Sheets that contain sulfur, minimum direct gap and effective electron mass from calculation

The table lists the minimum direct gap and effective electron mass of 8 sheets that contain sulfur, calculated with PBEsol in GPAW 26.7.0. All structures had been relaxed with PBE prior to these calculations.

```
crystal    minimum direct gap (eV)  electron mass (mₑ)
Hf2SnSeS5                      1.2                 0.5
Hf2TiSeS5                      0.4                 0.5
TiSn2S6                        0.9                 0.8
Hf2PtSeS5                      1.1                 1.4
InGe2SbS5                      0.8                 0.2
InS                            2.0                 0.4
ZrTiPtS6                       1.2                 1.4
ZrHfTiS6                       1.1                 0.5
```

The minimum direct gap of InS, 2.0 eV, is the maximum of the set. The minimum, 0.4 eV, belongs to Hf2TiSeS5. No correlation between effective electron mass and minimum direct gap can be identified from these values.